Crystals of space group Pmm2: band gaps

We calculate the band gaps of 8 crystals of space group Pmm2 with LDA, running VASP, and collect the results in this table. A prior relaxation with r2SCAN+rVV10 provides the crystal structures for these calculations. The mean atomic mass column needs only the formula of each crystal, not a calculation.

```
crystal    band gap (eV)  mean atomic mass (u)
Sr2TaBiO6          1.686                    66
Si7C9              0.000                    19
WMo3Te8            0.763                   124
WMo3Se8            0.846                    92
TaPb2BiO6          1.238                    90
Ca2TaBiO6          1.468                    57
TaSn2BiO6          1.496                    72
WMo3S8             0.848                    61
```

The table's largest band gap belongs to Sr2TaBiO6 (1.686 eV), its smallest to Si7C9 (0.000 eV). The band gap varies without any clear dependence on the mean atomic mass. The mean band gap is 1.472 eV among the 4 crystals that contain oxygen and 0.614 eV among the others. The series WMo3S8 0.848 eV, WMo3Se8 0.846 eV, WMo3Te8 0.763 eV replaces one element by the next one down its group, and the band gap drops at every step.